# Worked example with films with (11-20) faces that contain copper and their surface energy, work function and density of states near the Fermi level

We calculated the surface energy, work function and density of states near the Fermi level for 9 films with (11-20) faces that contain copper and collected the results in the table below. The method was PBE, and the program was VASP 6.6.1.

```
crystal,crystal structure,film,surface energy (J/m²),work function (eV),DOS within 0.2 eV of the Fermi level (states/eV per atom)
TiCu(11-20),WC type,5.4 Å,1.52,3.3,1.350
MnCu(11-20),R-3m,7.7 Å,1.54,3.9,0.806
Al4CuRu(11-20),R-3m,4.1 Å,1.34,4.3,0.772
GaCuTe2(11-20),R-3m,6.0 Å,0.38,4.7,0.717
AlNiCu2(11-20),P3m1,5.3 Å,1.45,4.3,0.601
Al7Cu(11-20),R-3m,7.1 Å,0.99,4.0,0.406
Cu(11-20),hcp,6.4 Å,1.52,4.4,0.343
CuAu(11-20),WC type,8.6 Å,0.95,4.8,0.342
Al3CuPt(11-20),P3m1,6.4 Å,1.19,4.6,0.342
```

The surface energy and the work function tended to move in opposite directions. Crystals whose surface energy was higher mostly had a work function that was smaller. The trend did not hold for every pair. Cu(11-20) had the higher surface energy (1.52 J/m² against 0.99 J/m²), yet its work function (4.4 eV) was larger than that of Al7Cu(11-20) (4.0 eV). The highest surface energy in the table belonged to MnCu(11-20), with 1.54 J/m², and the lowest to GaCuTe2(11-20), with 0.38 J/m².